Below are the volume per atom, band gap and density of 8 crystals that contain rubidium. None of these numbers are measured. They come from SCAN calculations done in VASP 6.6.1.

<table>
<tr><th>crystal</th><th>structure</th><th>volume per atom (Å³)</th><th>band gap (eV)</th><th>density (g/cm³)</th></tr>
<tr><td>RbBr</td><td>rock salt</td><td>40.90</td><td>4.9</td><td>3.4</td></tr>
<tr><td>Rb2TeBr6</td><td>Fm-3m</td><td>35.11</td><td>2.0</td><td>4.1</td></tr>
<tr><td>RbPbI2Br</td><td>P4/mmm</td><td>46.87</td><td>1.6</td><td>4.4</td></tr>
<tr><td>Rb2O</td><td>antifluorite</td><td>25.45</td><td>1.8</td><td>4.1</td></tr>
<tr><td>RbO</td><td>P6_3/mmc</td><td>20.40</td><td>2.7</td><td>4.1</td></tr>
<tr><td>RbNi2As2</td><td>I4/mmm</td><td>21.17</td><td>0.0</td><td>5.5</td></tr>
<tr><td>Rb2Se</td><td>antifluorite</td><td>43.13</td><td>2.2</td><td>3.2</td></tr>
<tr><td>RbF</td><td>rock salt</td><td>22.09</td><td>6.3</td><td>3.9</td></tr>
</table>

The band gap and the density broadly run in opposite directions here. A larger band gap usually means a lower density, though not in every case. An example that does not fit is RbF against Rb2Se: 6.3 eV against 2.2 eV in band gap, but 3.9 g/cm³ against 3.2 g/cm³ in density, so the density of RbF is higher.